**Mean nearest-neighbour distance, formation energy and density of crystals of space group Fd-3m**

Using GPAW 26.7.0 with PBEsol, we computed the mean nearest-neighbour distance, formation energy and density of 9 crystals of space group Fd-3m. The table summarizes the results.

| crystal | mean nearest-neighbour distance (Å) | formation energy (eV/atom) | density (g/cm³) |
|---|---|---|---|
| Lu2Zr2O7 | 2.113 | -3.48 | 7.7 |
| Al2Si2O7 | 1.812 | -2.66 | 4.0 |
| Ta2Sn2O7 | 2.075 | -2.25 | 7.9 |
| TiS2 | 2.407 | -1.35 | 3.3 |
| ZrTaC2 | 2.254 | -0.86 | 10.5 |
| Ga3Te4 | 2.708 | -0.17 | 6.1 |
| Ti2Si | 2.476 | -0.11 | 4.1 |
| InSn | 3.315 | 0.00 | 7.5 |
| Ge3P4 | 2.402 | 0.21 | 4.2 |

On the whole, entries whose formation energy is higher also show a larger mean nearest-neighbour distance. Compare Ge3P4 and Ga3Te4: Ge3P4 has the higher formation energy, 0.21 eV/atom against -0.17 eV/atom, yet its mean nearest-neighbour distance of 2.402 Å is smaller than the 2.708 Å found for Ga3Te4. The highest formation energy in the table belongs to Ge3P4 (0.21 eV/atom), the lowest to Lu2Zr2O7 (-3.48 eV/atom).